# Crystals that contain sulfur, calculated mean nearest-neighbour distance and shear modulus

The following table contains calculated values of the mean nearest-neighbour distance and shear modulus for 15 crystals that contain sulfur. The calculations were carried out in MACE with MACE-MPA-0+D3(BJ).

| crystal | structure | mean nearest-neighbour distance (Å) | shear modulus (GPa) |
|---|---|---|---|
| Cd4Hg4Te6SeS | Pmm2 | 2.72 | 12.20 |
| NaLiS2 | P3m1 | 2.42 | 13.05 |
| InCdSbS | R3m | 2.62 | 13.94 |
| TiZnAs2S8 | C2 | 2.22 | 14.33 |
| In2CdSe2S2 | C2 | 2.54 | 15.89 |
| Ti4SN4O | Cm | 1.91 | 16.94 |
| AlGa3In4Se4S4 | Pm | 2.47 | 18.41 |
| AlGaP2S8 | C2 | 2.09 | 18.46 |
| Zn2CdHgS4 | Pm | 2.38 | 20.40 |
| Hf2PtS6 | C2/m | 2.47 | 20.59 |
| PtSn3Se3S5 | Pm | 2.54 | 23.55 |
| Sn3Se2S4 | P-1 | 2.60 | 23.96 |
| HfSn2S6 | C2/m | 2.56 | 25.34 |
| ZrSn3S8 | C2/m | 2.57 | 25.91 |
| W2TeSe2S | Cm | 2.51 | 35.64 |

Within this table, the mean nearest-neighbour distance gives no clear indication of the shear modulus. W2TeSe2S is found to have the highest shear modulus in the table (35.64 GPa), while Cd4Hg4Te6SeS has the lowest (12.20 GPa). For the 4 crystals that contain tin, the mean shear modulus is 24.69 GPa. For the remaining crystals it is 18.17 GPa.